This table gives the mean nearest-neighbour distance and surface energy of 7 films that contain magnesium. All values were calculated with SevenNet-l3i5+D3(BJ) using SevenNet 0.13.0.

```
crystal,crystal structure,film,mean nearest-neighbour distance (Å),surface energy (J/m²)
Mg4NiO5(100),C2/m,8.6 Å,1.98,3.36
MgZnO2(11-20),R-3m,9.1 Å,2.05,2.12
MgSiAs2(110),I-42d,6.3 Å,2.38,0.86
Mg2SeS(11-20),R3m,8.3 Å,2.42,0.72
MgCdSeS(11-20),R3m,6.3 Å,2.45,0.64
MgZnSe2(11-20),R3m,10.2 Å,2.46,0.63
Mg4TeSe3(010),Cm,4.3 Å,2.53,0.51
```

The ranking by surface energy is the ranking by mean nearest-neighbour distance reversed, for every crystal in the table. The smallest mean nearest-neighbour distance in this set is that of Mg4NiO5(100) (1.98 Å), and the largest is that of Mg4TeSe3(010) (2.53 Å).